### Calculated values: distance to the site's neighbours and change in volume per atom of point defects in crystals that contain selenium

Listed here are 12 point defects in crystals that contain selenium together with their distance to the site's neighbours and change in volume per atom. All values were obtained from PBE+D3(BJ) calculations carried out in VASP 6.6.1.

| crystal | crystal structure | defect | mean distance to neighbours (Å) | change in volume (%) |
|---|---|---|---|---|
| ZrHfSnSe6 | P3m1 | In-doped, cell of 36 atoms | 2.7550 | -0.2 |
| Hf3Se5S | P3m1 | 5% As | 2.6498 | -0.9 |
| MoSe2 | P6_3/mmc | Br-doped, cell of 24 atoms | 2.6131 | -0.2 |
| Nb2SeS3 | P3m1 | Ta-doped, cell of 24 atoms | 2.4678 | 0.2 |
| Se | P3_121 | I-doped, cell of 27 atoms | 2.8203 | 1.8 |
| Mo3SeS5 | Cm | 20% Cl | 2.5412 | 1.5 |
| HfTeSe | P3m1 | As-doped, cell of 27 atoms | 2.6169 | -0.4 |
| GaInSeS | P3m1 | 25% As | 2.7317 | 0.0 |
| In4TeSeS2 | R3m | Sb-doped, cell of 32 atoms | 2.8375 | -0.8 |
| GaInTeSe | P3m1 | 25% As | 2.4548 | -3.4 |
| HfSeS | Pm | 25% As | 2.7180 | -1.5 |
| ZrHfSe2S2 | P3m1 | Cl-doped, +1% biaxial strain in the (0001) plane, cell of 24 atoms | 2.6747 | 0.4 |

The largest distance to the site's neighbours belongs to Sb-doped In4TeSeS2 (2.8375 Å), the smallest to GaInTeSe with 25% As (2.4548 Å). Knowing the distance to the site's neighbours of a crystal in this table gives little indication of its change in volume per atom. With almost equal distance to the site's neighbours values of 2.4678 Å and 2.4548 Å, Ta-doped Nb2SeS3 and GaInTeSe with 25% As nevertheless show distinctly different change in volume per atom values, 0.2 % and -3.4 %.